## Computed volume per atom, density of states near the Fermi level and density for a set of crystals that contain gold

We start with 9 crystals that contain gold. Their volume per atom, density of states near the Fermi level and density were calculated with PBEsol in GPAW 26.7.0, and the table shows the results.

```
crystal      structure  volume per atom (Å³)  DOS within 0.2 eV of the Fermi level (states/eV per atom)  density (g/cm³)
Au2PdSn2Sb       P-4m2                 22.73                                                       0.43           10.467
AuSn         CsCl type                 21.15                                                       0.42           12.395
LaTaCoAu          Amm2                 20.32                                                       0.88           11.762
MgAu              R-3m                 18.49                                                       0.33            9.934
ScAuSi           P-6m2                 17.34                                                       0.36            8.620
GaAgAu2          F-43m                 16.85                                                       0.36           14.079
Au3Pd       Cu3Au type                 16.59                                                       0.36           17.453
InAuO2        P6_3/mmc                 14.68                                                       0.17            9.723
Zn4Cu2AuRh        Pmmm                 13.38                                                       0.34           10.684
```

- A larger volume per atom and a higher density of states near the Fermi level tend to go together in these crystals, even if not every crystal fits the pattern.
- MgAu and Au3Pd are an example that does not fit. Although the volume per atom of MgAu is larger (18.49 Å³, versus 16.59 Å³ for Au3Pd), its density of states near the Fermi level is lower (0.33 states/eV per atom, versus 0.36 states/eV per atom).
- At one end of the range is LaTaCoAu, whose density of states near the Fermi level is highest in the table at 0.88 states/eV per atom, and at the other end is InAuO2, whose density of states near the Fermi level is lowest, at 0.17 states/eV per atom.